**Values of volume per atom, band gap and density calculated for crystals that contain zirconium**

Listed below are the volume per atom, band gap and density of 8 crystals that contain zirconium, as calculated with PBE+U using SIESTA. The mean atomic mass depends only on the chemical formula and is therefore not a result of the calculations. Whether every one of these crystals can be synthesised cannot be determined from such calculations, and some are known only as hypothetical structures.

| crystal | structure | mean atomic mass (u) | volume per atom (Å³) | band gap (eV) | density (g/cm³) |
|---|---|---|---|---|---|
| BaSrZr2O6 | Amm2 | 50.34 | 14.8 | 3.12 | 5.661 |
| ZrHfO4 | I-4m2 | 55.62 | 14.5 | 3.92 | 6.382 |
| ZrTi3S6O2 | Amm2 | 38.27 | 18.5 | 0.24 | 3.433 |
| ZrHf2TiS8 | I-4 | 62.71 | 20.6 | 0.92 | 5.058 |
| ZrHf2TiO8 | I-4 | 52.01 | 11.3 | 3.55 | 7.669 |
| ZrSn3O8 | P3m1 | 47.95 | 30.7 | 1.60 | 2.596 |
| Ba3Zr2SnO9 | Cmmm | 57.14 | 15.1 | 3.13 | 6.294 |
| Ba3ZrTiSnO9 | Amm2 | 54.25 | 14.4 | 2.64 | 6.234 |

The volumes per atom and densities in the table are broadly anticorrelated: crystals with a larger volume per atom mostly show a lower density. An exception to this trend is ZrHfO4: its volume per atom is larger than that of Ba3ZrTiSnO9 (14.5 Å³ vs 14.4 Å³), yet its density is higher (6.382 g/cm³ vs 6.234 g/cm³).